# Electron affinity, ionisation energy and band gap across a set of films with (100) faces

The table lists the electron affinity, ionisation energy and band gap of 13 films with (100) faces, all calculated with PBE in SIESTA. Before these calculations, the structures had been relaxed with PBEsol.

| crystal | crystal structure | film | electron affinity (eV) | ionisation energy (eV) | band gap (eV) |
|---|---|---|---|---|---|
| LaClO(100) | P4/nmm | 4.1 Å | 2.1 | 6.82 | 4.7 |
| ZrO2(100) | P4_2/nmc | 7.2 Å | 2.3 | 5.73 | 3.4 |
| Sc2InN3(100) | C2/m | 6.8 Å | 3.2 | 3.88 | 0.7 |
| HfO2(100) | rutile | 9.6 Å | 3.4 | 7.60 | 4.2 |
| GaIn2P3(100) | I-4m2 | 4.0 Å | 3.6 | 5.26 | 1.6 |
| Ga3SbAs2(100) | Imm2 | 6.2 Å | 4.6 | 4.74 | 0.2 |
| LiGaSeS(100) | Pmn2_1 | 5.8 Å | 3.7 | 5.69 | 1.9 |
| MgZnHgTe3(100) | Imm2 | 6.7 Å | 3.4 | 5.02 | 1.6 |
| BaSrHf2O6(100) | I-42m | 8.7 Å | 1.9 | 5.52 | 3.7 |
| Zn2SeS(100) | Pmn2_1 | 5.8 Å | 3.1 | 6.11 | 3.0 |
| ZrGeO4(100) | Cmmm | 6.5 Å | 6.1 | 7.73 | 1.7 |
| Si3Ge2C(100) | I-4m2 | 5.5 Å, H-capped | 3.5 | 4.13 | 0.6 |
| K5Br2Cl3(100) | Immm | 4.5 Å | 0.8 | 5.70 | 4.9 |

- The highest ionisation energy belongs to ZrGeO4(100), at 7.73 eV, and the lowest ionisation energy to Sc2InN3(100), at 3.88 eV.
- Sort by ionisation energy and the band gap mostly climbs along, though a few crystals step out of line.
- Take ZrGeO4(100) and K5Br2Cl3(100): the ionisation energy is higher for ZrGeO4(100) (7.73 eV against 5.70 eV), but the band gap is smaller (1.7 eV against 4.9 eV).
- Split the table: the 5 crystals that contain oxygen average 6.68 eV in ionisation energy, the remaining ones 5.07 eV.
- Compare LiGaSeS(100) and K5Br2Cl3(100): the ionisation energy is almost equal (5.69 eV against 5.70 eV), the band gap is not (1.9 eV against 4.9 eV).